A survey of crystals of space group R-3m by calculated density and volume per atom

In what follows, 9 crystals of space group R-3m are compared by their density and volume per atom, all calculated with PBE in VASP 6.6.1.

\begin{tabular}{lrr}
\hline
crystal & density (g/cm³) & volume per atom (Å³) \\
\hline
CaB6 & 1.7 & 14.3 \\
SbS2 & 4.1 & 25.2 \\
Ta3Br2 & 10.5 & 22.2 \\
Au3Sb2 & 7.1 & 39.2 \\
ZrSn2S3 & 4.9 & 23.9 \\
Ta2SiN2 & 12.4 & 11.2 \\
Ge2Sn & 6.5 & 22.3 \\
SrHf & 7.3 & 30.4 \\
Mn2RuSe4 & 6.7 & 18.5 \\
\hline
\end{tabular}

Between CaB6 and Ta2SiN2 lies the full spread in density, from 1.7 g/cm³ to 12.4 g/cm³. Judging from this table, the volume per atom says little about the density. The density of a crystal is the mean atomic mass over the volume per atom, and for masses in u and volumes in Å³ a factor of 1.6605 converts the result to g/cm³.